### Calculated outward shift of the neighbours, maximum shift of a host atom and density of states near the Fermi level for a set of gold vacancies in crystals that contain gold

For 9 gold vacancies in crystals that contain gold, the outward shift of the neighbours, maximum shift of a host atom and density of states near the Fermi level listed in the table are results of calculations carried out with Quantum ESPRESSO 7.5 at the PBE level.

| crystal | crystal structure | defect | mean outward shift of neighbours (Å) | max. shift of a host atom (Å) | DOS within 0.4 eV of the Fermi level (states/eV per atom) |
|---|---|---|---|---|---|
| LaAu2 | Imma | Au vacancy, cell of 23 atoms | -0.2 | 0.228 | 0.75 |
| ScAuGe | P6_3mc | Au vacancy, cell of 35 atoms | -0.2 | 0.201 | 0.24 |
| Au5Sn | R32 | Au vacancy (next to 9 Au and 3 Sn), cell of 23 atoms | -0.1 | 0.105 | 0.30 |
| Au | bcc | Au vacancy, cell of 31 atoms | -0.1 | 0.099 | 0.29 |
| ZnAu | CsCl type | Au vacancy, cell of 31 atoms | -0.1 | 0.085 | 0.25 |
| ScAu3 | P6_3/mmc | Au vacancy, cell of 23 atoms | 0.0 | 0.070 | 0.54 |
| TiAu | P4/nmm | Au vacancy, cell of 31 atoms | 0.0 | 0.069 | 0.67 |
| Au2Pd | I4/mmm | Au vacancy, cell of 26 atoms | 0.0 | 0.048 | 0.48 |
| MgAu | CsCl type | Au vacancy, cell of 31 atoms | 0.0 | 0.027 | 0.29 |

The maximum shift of a host atom spans the range from 0.027 Å for the Au vacancy in MgAu to 0.228 Å for the Au vacancy in LaAu2. On the whole, the outward shift of the neighbours and the maximum shift of a host atom move in opposite directions: where the outward shift of the neighbours is larger, the maximum shift of a host atom is usually smaller.